Here are 19 crystals that contain cadmium together with their effective electron mass and band gap. These values are calculated, not measured: the method is mBJ, and the program is VASP. The atomic positions and cell shapes were taken from a relaxation with r2SCAN. The mean atomic mass is not a result of the calculations. It follows directly from the chemical formula.

| crystal | electron mass (mₑ) | mean atomic mass (u) | band gap (eV) |
|---|---|---|---|
| Cd2Hg2TeSeS2 (Amm2) | 0.12 | 112.1 | 0.6 |
| CdBi2O6 (Pmn2_1) | 0.51 | 69.6 | 0.8 |
| Cd3Hg3SeS5 (P3m1) | 0.17 | 98.2 | 1.1 |
| Cd2Pb3Se5 (C2/m) | 0.30 | 124.1 | 1.1 |
| Cd4TeSe3 (Cm) | 0.17 | 101.8 | 1.6 |
| Cd5TeSe4 (I-4m2) | 0.16 | 100.6 | 1.7 |
| Cd2PbTe2Se (Imm2) | 0.43 | 127.7 | 1.8 |
| MgZn3Cd4O8 (P1) | 0.31 | 49.9 | 1.9 |
| ZnCd4Se2S3 (R3m) | 0.22 | 76.9 | 2.0 |
| MgCdWGeO6 (R3) | 1.88 | 48.9 | 2.1 |
| MnCdSe2 (Cm) | 0.27 | 81.3 | 2.1 |
| MgZn5Cd2O8 (Pm) | 0.34 | 44.0 | 2.2 |
| Mg3Zn2CdTe6 (Pm) | 0.20 | 90.1 | 2.3 |
| MgCdO2 (R3m) | 0.39 | 42.2 | 2.4 |
| Mg2CdO3 (R3) | 0.42 | 34.8 | 3.4 |
| Mg4ZnCdO6 (Pm) | 0.39 | 30.9 | 4.3 |
| MgHfCdGeO6 (R3) | 0.42 | 48.4 | 5.0 |
| Ca10ZnCdO12 (C2/m) | 0.63 | 32.1 | 5.2 |
| CdCO3 (Pnma) | 0.71 | 34.5 | 5.6 |

The band gap ranges from 0.6 eV for Cd2Hg2TeSeS2 up to 5.6 eV for CdCO3. Comparing the columns, crystals with a higher mean atomic mass mostly have a smaller band gap. A departure from this is found for Cd2PbTe2Se and CdBi2O6. Although the mean atomic mass of Cd2PbTe2Se is higher (127.7 u versus 69.6 u), its band gap is larger (1.8 eV versus 0.8 eV). Here is one more exception to the tendency. Compare Mg3Zn2CdTe6 (mean atomic mass: 90.1 u, band gap: 2.3 eV) with MgZn3Cd4O8 (mean atomic mass: 49.9 u, band gap: 1.9 eV). Of the two, Mg3Zn2CdTe6 has the higher mean atomic mass, but its band gap is larger.